# Point defects in crystals that contain tellurium compared by maximum shift of a host atom, maximum gap near the Fermi level and outward shift of the neighbours

The table lists maximum shift of a host atom, maximum gap near the Fermi level and outward shift of the neighbours for 13 point defects in crystals that contain tellurium, calculated with r2SCAN+D3(BJ) in the unnamed plane-wave code.

| crystal | crystal structure | defect | max. shift of a host atom (Å) | max. gap near the Fermi level (eV) | mean outward shift of neighbours (Å) |
|---|---|---|---|---|---|
| Ga2In2TeSe3 | R3m | Te-on-Se antisite (site 3 of 3), cell of 32 atoms | 0.1 | 0.48 | 0.073 |
| BiSb5Te9 | Cm | Bi-on-Sb antisite (site 4 of 5), cell of 30 atoms | 0.1 | 0.37 | 0.053 |
| Bi2Sb4Te9 | Cm | Bi vacancy (site 2 of 2), cell of 29 atoms | 0.6 | 0.28 | 0.043 |
| Mo4TeSe4S3 | Pm | Te-on-Se antisite (site 1 of 4), cell of 24 atoms | 0.1 | 0.70 | 0.036 |
| Bi3Sb3Te5Se4 | Cm | Te-on-Se antisite (next to 1 Bi and 2 Sb), cell of 30 atoms | 0.0 | 0.45 | 0.034 |
| Bi3SbTe6 | R3m | Bi vacancy (site 1 of 3), cell of 29 atoms | 0.6 | 0.37 | 0.014 |
| BiSb3Te5Se | R3m | Sb vacancy (site 3 of 3), cell of 29 atoms | 0.3 | 0.67 | -0.015 |
| In8TeSe6S | P3m1 | S-on-Se antisite (site 4 of 6), cell of 48 atoms | 0.1 | 0.71 | -0.058 |
| TeSe | P2 | Se vacancy (next to 1 Se and 1 Te), cell of 23 atoms | 0.3 | 0.34 | -0.081 |
| Sb6Te4Se4S | Cm | Se vacancy (3-fold site), cell of 29 atoms | 0.6 | 0.63 | -0.191 |
| ZnHg2Te3 | C2 | Hg vacancy, −2% biaxial strain in the (100) plane, cell of 23 atoms | 0.6 | 0.60 | -0.192 |
| ThTe2I2 | C2/m | Th vacancy, cell of 29 atoms | 1.7 | 0.98 | -0.205 |
| In2SnTe | I-42d | In vacancy, cell of 31 atoms | 0.8 | 0.22 | -0.352 |

In this table, the outward shift of the neighbours and the maximum gap near the Fermi level are not related in any clear way. Averaged over the 3 crystals that contain sulfur, the maximum gap near the Fermi level is 0.68 eV, against 0.48 eV for the rest.